**Crystals that contain lead: calculated bulk modulus, mean nearest-neighbour distance and transverse speed of sound**

Using PET-OMAD-S within UPET 0.3.1, we calculated the bulk modulus, mean nearest-neighbour distance and transverse speed of sound of 12 crystals that contain lead. The results are collected in the table.

| crystal | structure | bulk modulus (GPa) | mean nearest-neighbour distance (Å) | transverse speed of sound (km/s) |
|---|---|---|---|---|
| Pd8Ge4Sn3Pb | Cm | 120.71 | 2.57 | 1.93 |
| Si4Ge3Pb2C3 | P3m1 | 90.45 | 2.16 | 2.86 |
| LaPd2Pb | P4/mmm | 85.11 | 3.05 | 1.15 |
| HgPb3F8 | Pm-3m | 80.27 | 2.46 | 1.43 |
| Si2Ge4SnPb | I-4 | 58.72 | 2.48 | 2.26 |
| CaPb3S4 | Pm-3m | 54.27 | 2.92 | 2.07 |
| SnPb3Se4 | Pm-3m | 48.12 | 3.03 | 1.67 |
| Pb4Te2SeS | C2/m | 46.69 | 3.05 | 1.75 |
| Ge3Pb | P3m1 | 46.28 | 2.54 | 1.68 |
| Ba3PbSe4 | Pm-3m | 39.66 | 3.23 | 1.89 |
| Pb8Te7Se | Fmm2 | 38.86 | 3.18 | 1.32 |
| SrPb2 | CdI2 type | 30.63 | 3.18 | 1.21 |

Among the crystals considered, Pd8Ge4Sn3Pb has the highest bulk modulus (120.71 GPa), while SrPb2 has the lowest (30.63 GPa). The bulk modulus generally runs counter to the mean nearest-neighbour distance, being lower in crystals whose mean nearest-neighbour distance is larger. A counterexample is given by LaPd2Pb and Ge3Pb. With a mean nearest-neighbour distance of 3.05 Å, LaPd2Pb exceeds Ge3Pb (2.54 Å) in this respect, but its bulk modulus, 85.11 GPa, is higher than the 46.28 GPa found for Ge3Pb. The comparison of Pd8Ge4Sn3Pb with Ge3Pb is instructive: the mean nearest-neighbour distance is practically equal (2.57 Å versus 2.54 Å), while the bulk modulus differs clearly (120.71 GPa versus 46.28 GPa).